We calculated the maximum gap near the Fermi level and defect formation energy of 7 hafnium vacancies with PBEsol as implemented in SIESTA 5.4.2, and the table that follows reports the values obtained.

\begin{tabular}{lrrrr}
\hline
crystal & crystal structure & defect & max. gap near the Fermi level (eV) & defect formation energy (eV) \\
\hline
Hf3GeO8 & P-4m2 & Hf vacancy (site 1 of 2), cell of 23 atoms & 4.0 & 18.625 \\
Hf2SnS6 & – & Hf vacancy, sheet, cell of 26 atoms & 1.1 & 7.222 \\
Ba3ZrHf2O9 & P4/mmm & Hf vacancy, cell of 29 atoms & 2.8 & 17.109 \\
Hf2SiGeO8 & I-4 & Hf vacancy (site 2 of 2), cell of 23 atoms & 3.6 & 17.368 \\
HfO2 & P2\_1/c & Hf vacancy, cell of 23 atoms & 4.4 & 17.391 \\
ZrHfO4 & P2\_1 & Hf vacancy, cell of 23 atoms & 3.2 & 16.865 \\
Hf2SiSnO8 & I-4m2 & Hf vacancy (4-fold site), cell of 23 atoms & 2.5 & 17.193 \\
\hline
\end{tabular}

A general tendency emerges from the data, in that a larger maximum gap near the Fermi level is usually found in crystals with a higher defect formation energy. One pair that departs from this trend is the Hf vacancy in Hf2SiSnO8 and the Hf vacancy in ZrHfO4. Although the defect formation energy of the Hf vacancy in Hf2SiSnO8 is higher (17.193 eV compared with 16.865 eV), its maximum gap near the Fermi level of 2.5 eV is smaller than the 3.2 eV found for the Hf vacancy in ZrHfO4. The maximum gap near the Fermi level spans a range from 1.1 eV for the Hf vacancy in Hf2SnS6 up to 4.4 eV for the Hf vacancy in HfO2. The comparison of the Hf vacancy in HfO2 with the Hf vacancy in Hf2SiSnO8 shows that a similar defect formation energy (17.391 eV and 17.193 eV) can go along with a distinctly different maximum gap near the Fermi level (4.4 eV and 2.5 eV).

Each defect is taken as neutral, and its energy is counted for atoms exchanged with the pure elements.